For 9 elemental crystals, the density of states near the Fermi level, longitudinal speed of sound and transverse speed of sound given in the table were obtained from PBE+D3(BJ) calculations performed with VASP.

```
crystal  structure  DOS within 0.2 eV of the Fermi level (states/eV per atom)  longitudinal speed of sound (km/s)  transverse speed of sound (km/s)
Sn         diamond                                                        0.1                                 3.5                             1.931
Al             fcc                                                        0.4                                 6.9                             3.534
S            Pm-3m                                                        0.5                                 6.1                             2.449
As           Pm-3m                                                        0.4                                 4.7                             2.565
In          I4/mmm                                                        0.5                                 2.6                             0.781
Sb             hcp                                                        0.7                                 3.5                             1.743
Cu             fcc                                                        0.3                                 5.2                             2.578
Sb             bcc                                                        0.6                                 3.7                             1.901
Ge         diamond                                                        0.0                                 4.9                             2.972
```

The density of states near the Fermi level is highest for Sb (hcp) (0.7 states/eV per atom) and lowest for Ge (0.0 states/eV per atom). The density of states near the Fermi level tends to decrease as the transverse speed of sound increases, so that crystals whose transverse speed of sound is higher mostly show a lower density of states near the Fermi level.

For Al and Sn the tendency does not hold. With 3.534 km/s, the transverse speed of sound of Al is higher than the 1.931 km/s of Sn, yet its density of states near the Fermi level, 0.4 states/eV per atom, is higher than 0.1 states/eV per atom. Although Sn and Sb (bcc) have nearly the same transverse speed of sound (1.931 km/s and 1.901 km/s), their densities of states near the Fermi level differ clearly, at 0.1 states/eV per atom and 0.6 states/eV per atom.